**How films that contain vanadium compare: work function and density of states near the Fermi level**

This table covers 13 films that contain vanadium. Its columns show the work function and density of states near the Fermi level. Each value is the result of a calculation with vdW-DF-cx, done in SIESTA. The atom positions and cell shapes come from an earlier relaxation with PBEsol.

```
crystal         crystal structure                    film  work function (eV)  DOS within 0.2 eV of the Fermi level (states/eV per atom)
VGa2ReSi2(100)                  –  8 Å, Ga at the surface                 3.5                                                      0.748
Ti2VSi2Ge(001)                  –   9 Å, V at the surface                 4.2                                                      0.933
VMoC2(10-10)                 R-3m                   5.2 Å                 4.3                                                      0.606
TaV2MoC4(010)                C2/m                   7.5 Å                 4.3                                                      0.584
VReSi2Ge2(100)                  –  8 Å, Ge at the surface                 4.4                                                      0.739
VCrSe2(10-10)               P-3m1                   6.3 Å                 4.5                                                      0.804
VReSi4(100)                     –  8 Å, Si at the surface                 4.5                                                      0.657
VIr(110)                   P4/mmm                   7.7 Å                 4.6                                                      1.321
VReSi2Sn2(100)                  –  8 Å, Sn at the surface                 4.6                                                      0.663
VO2(001)                 P4_2/mnm                   4.2 Å                 4.6                                                      0.357
TiVO4(100)                P-42_1m                   4.6 Å                 5.0                                                      0.368
VPt3(100)                  I4/mmm                   3.8 Å                 5.3                                                      1.159
NbVS4(010)                   Cmmm                   8.3 Å                 5.4                                                      0.673
```

The density of states near the Fermi level and the work function show no clear link in this table. VGa2ReSi2(100) and VReSi2Ge2(100) nearly match in density of states near the Fermi level (0.748 states/eV per atom and 0.739 states/eV per atom). Their work function values, 3.5 eV and 4.4 eV, are far apart. The density of states near the Fermi level ranges from 0.357 states/eV per atom for VO2(001) up to 1.321 states/eV per atom for VIr(110).